Table of density and volume per atom for crystals that contain phosphorus

r2SCAN+rVV10 calculations in the unnamed code supplied the density and volume per atom of the 12 crystals that contain phosphorus in the following table. Mean atomic masses were obtained from the formulae rather than computed.

```json
[
  {"crystal": "BP (zinc blende)", "density (g/cm³)": 2.983, "volume per atom (Å³)": 11.6, "mean atomic mass (u)": 21},
  {"crystal": "Be2As3P (Cm)", "density (g/cm³)": 4.693, "volume per atom (Å³)": 16.1, "mean atomic mass (u)": 46},
  {"crystal": "BP (P6_3/mmc)", "density (g/cm³)": 1.966, "volume per atom (Å³)": 17.6, "mean atomic mass (u)": 21},
  {"crystal": "CoPS3 (C2/m)", "density (g/cm³)": 3.494, "volume per atom (Å³)": 17.7, "mean atomic mass (u)": 37},
  {"crystal": "Be2As3P (R-3m)", "density (g/cm³)": 4.266, "volume per atom (Å³)": 17.8, "mean atomic mass (u)": 46},
  {"crystal": "AlGa2P3 (Cmmm)", "density (g/cm³)": 3.756, "volume per atom (Å³)": 19.1, "mean atomic mass (u)": 43},
  {"crystal": "GaP (zinc blende)", "density (g/cm³)": 4.162, "volume per atom (Å³)": 20.1, "mean atomic mass (u)": 50},
  {"crystal": "Hg2SbP3 (P-3m1)", "density (g/cm³)": 8.362, "volume per atom (Å³)": 20.4, "mean atomic mass (u)": 103},
  {"crystal": "AlP (zinc blende)", "density (g/cm³)": 2.353, "volume per atom (Å³)": 20.4, "mean atomic mass (u)": 29},
  {"crystal": "Be2Sb3P (Cm)", "density (g/cm³)": 5.466, "volume per atom (Å³)": 21.0, "mean atomic mass (u)": 69},
  {"crystal": "BePb2P2 (R-3m)", "density (g/cm³)": 6.927, "volume per atom (Å³)": 23.3, "mean atomic mass (u)": 97},
  {"crystal": "InP (zinc blende)", "density (g/cm³)": 4.747, "volume per atom (Å³)": 25.5, "mean atomic mass (u)": 73}
]
```

The volume per atom and the mean atomic mass broadly go together: crystals whose volume per atom is larger mostly have a higher mean atomic mass. AlP and Be2As3P (Cm) do not fit the pattern. With 20.4 Å³, AlP has a larger volume per atom than Be2As3P (Cm) with 16.1 Å³, yet the mean atomic mass of AlP (29 u) is lower than that of Be2As3P (Cm) (46 u). InP shows the largest volume per atom in the table (25.5 Å³), BP (zinc blende) the smallest (11.6 Å³). Substituting one element down its group changes the volume per atom irregularly: BP (zinc blende) 11.6 Å³, AlP 20.4 Å³, GaP 20.1 Å³, InP 25.5 Å³. With nearly equal volume per atom, 20.1 Å³ for GaP and 20.4 Å³ for Hg2SbP3, the two crystals differ clearly in mean atomic mass: 50 u against 103 u.